Using MACE-MPA-0 as implemented in MACE, the surface energy and mean nearest-neighbour distance were calculated for 14 films that contain germanium. The results are shown below.

| crystal | crystal structure | film | surface energy (J/m²) | mean nearest-neighbour distance (Å) |
|---|---|---|---|---|
| TiGe2(010) | Fddd | 8.5 Å | 1.344 | 2.6298 |
| SrCu2Ge2(100) | I4/mmm | 8.4 Å | 0.880 | 2.6006 |
| MoSiGe(110) | I4mm | 6.8 Å | 1.593 | 2.5958 |
| NbWSi3Ge(010) | Amm2 | 9.2 Å | 1.632 | 2.5852 |
| WSiGe(010) | Fmm2 | 7.0 Å | 1.483 | 2.5801 |
| W3Si5Ge(100) | Fmm2 | 6.8 Å | 1.818 | 2.5646 |
| Pt2Ge(10-10) | P-62m | 17.7 Å | 1.245 | 2.5006 |
| CdGeAs2(110) | I-42d | 4.2 Å | 0.409 | 2.4905 |
| CoIrSiGe(100) | P2_1 | 4.7 Å | 1.199 | 2.4294 |
| PdPtSiGe(010) | Pmc2_1 | 6.1 Å | 1.407 | 2.3874 |
| NiPtSiGe(110) | Pmc2_1 | 9.1 Å | 1.021 | 2.3485 |
| CoNiGe2(010) | Pmc2_1 | 11.9 Å | 1.829 | 2.3420 |
| TiGeO4(010) | Cmmm | 6.4 Å | 0.579 | 1.8582 |
| SiGeO4(100) | Cmmm | 15.3 Å | 1.127 | 1.7990 |

In this table, the surface energy and the mean nearest-neighbour distance show no clear relation.